For 10 crystals of space group Amm2, the volume per atom and density were calculated with PBEsol, using GPAW 26.7.0. The table collects the results. The mean atomic mass is not a calculated result. It follows directly from the formula.

| crystal | mean atomic mass (u) | volume per atom (Å³) | density (g/cm³) |
|---|---|---|---|
| Ta2AsP | 117 | 16.225 | 11.969 |
| Mg5Ag3 | 56 | 18.889 | 4.891 |
| Zn3Ga2Cd3 | 84 | 17.902 | 7.801 |
| Zn3Pt10Sn3 | 156 | 15.654 | 16.595 |
| NaAgCl2 | 50 | 21.948 | 3.816 |
| In3Cu3Ag4 | 97 | 17.076 | 9.399 |
| Sn6SeS5 | 79 | 23.355 | 5.638 |
| MnZn3Te3Se | 89 | 26.825 | 5.516 |
| AlGa7Au4 | 109 | 18.792 | 9.594 |
| Si5Pb3 | 95 | 26.447 | 5.981 |

In general, the density is lower where the volume per atom is larger, though not in every case. The tendency does not hold for Si5Pb3 and Mg5Ag3. The volume per atom of Si5Pb3 is larger (26.447 Å³ against 18.889 Å³), but its density is higher (5.981 g/cm³ against 4.891 g/cm³). Although Si5Pb3 has the larger volume per atom, it is the denser of the two. Its heavier atoms, averaging 95 u against 56 u for Mg5Ag3, are the reason. MnZn3Te3Se and NaAgCl2 also break the trend. The volume per atom of MnZn3Te3Se is larger (26.825 Å³ vs. 21.948 Å³), but its density is higher (5.516 g/cm³ vs. 3.816 g/cm³). Why is MnZn3Te3Se the denser crystal despite its larger volume per atom? Its atoms are heavier on average, 89 u compared with 50 u for NaAgCl2. Since density is mean atomic mass divided by volume per atom, this accounts for the difference. The volume per atom ranges from 15.654 Å³ for Zn3Pt10Sn3 to 26.825 Å³ for MnZn3Te3Se.